# Crystals that contain oxygen and their calculated effective hole mass, effective electron mass and band gap

Calculated values of effective hole mass, effective electron mass and band gap are given below for 6 crystals that contain oxygen. All were obtained with PBEsol using FLEUR MaX-R8.1.

```
crystal     structure  hole mass (mₑ)  electron mass (mₑ)  band gap (eV)
ZrHfO4           R-3m             0.7               0.835            3.4
HfTiPb2O6       Fm-3m             0.4               0.761            2.4
BaO2           I4/mmm             2.6               0.564            2.1
In2Pb3O5F2     I4/mmm             0.8               0.482            1.9
MgZn3O4         P-43m             0.6               0.204            1.3
HfGeO4           Pmmn             1.5               0.270            1.2
```

- The largest band gap in the table is found for ZrHfO4 (3.4 eV), the smallest for HfGeO4 (1.2 eV).
- The band gap is mostly larger where the effective electron mass is larger.
- An exception is formed by HfGeO4 and MgZn3O4: the effective electron mass of HfGeO4 (0.270 mₑ) is larger than that of MgZn3O4 (0.204 mₑ), yet its band gap (1.2 eV) is smaller than that of MgZn3O4 (1.3 eV).